A table of band gap, electron affinity and ionisation energy for films with (100) faces

For 15 films with (100) faces we calculated the band gap, electron affinity and ionisation energy with HSE06@PBE, using GPAW, and the results are collected in the table below. Each structure was first relaxed with PBE, and these calculations started from the result.

| crystal | crystal structure | film | band gap (eV) | electron affinity (eV) | ionisation energy (eV) |
|---|---|---|---|---|---|
| Al2SeS(100) | Pmn2_1 | 5.6 Å | 1.267 | 4.134 | 5.401 |
| Al2GaInN4(100) | I-4 | 4.6 Å | 1.387 | 3.995 | 5.382 |
| Al2GaAs3(100) | – | 10 Å, As at the surface | 1.505 | 4.098 | 5.603 |
| AlGa2Sb3(100) | Imm2 | 4.4 Å | 1.679 | 3.573 | 5.252 |
| AlGa2As3(100) | Imm2 | 4.1 Å | 2.462 | 3.321 | 5.783 |
| Ga2AsP(100) | Pmn2_1 | 4.0 Å | 2.620 | 3.467 | 6.088 |
| Zn2CdSeS2(100) | Imm2 | 8.0 Å | 2.799 | 3.779 | 6.578 |
| Al3AsP2(100) | Pmn2_1 | 3.9 Å | 2.936 | 3.416 | 6.352 |
| MgZnO2(100) | Pmn2_1 | 9.9 Å | 3.783 | 3.472 | 7.255 |
| GeO2(100) | rutile | 6.7 Å | 3.804 | 6.019 | 9.822 |
| ZrGeO4(100) | I-4m2 | 7.7 Å | 4.342 | 3.563 | 7.905 |
| YTaO4(100) | P2_1 | 15.5 Å | 4.853 | 3.098 | 7.951 |
| ZnSiO3(100) | C2/m | 5.9 Å | 4.898 | 3.692 | 8.589 |
| HfO2(100) | P4_2/nmc | 16.2 Å | 5.471 | 1.394 | 6.865 |
| SiO2(100) | rutile | 12.7 Å | 6.548 | 3.406 | 9.954 |

As a rule, though not in every case, the crystals with a larger band gap are also those with a higher ionisation energy. HfO2(100) and GeO2(100) run against this tendency. Although the band gap of HfO2(100) is larger, 5.471 eV as against 3.804 eV, its ionisation energy (6.865 eV) is lower than that of GeO2(100) (9.822 eV). The 7 crystals that contain oxygen have a mean ionisation energy of 8.334 eV, compared with 5.805 eV for the others. MgZnO2(100) and GeO2(100) have nearly the same band gap (3.783 eV and 3.804 eV), yet their ionisation energy differs clearly, 7.255 eV against 9.822 eV. Of all the crystals listed, SiO2(100) has the highest ionisation energy (9.954 eV) and AlGa2Sb3(100) the lowest (5.252 eV).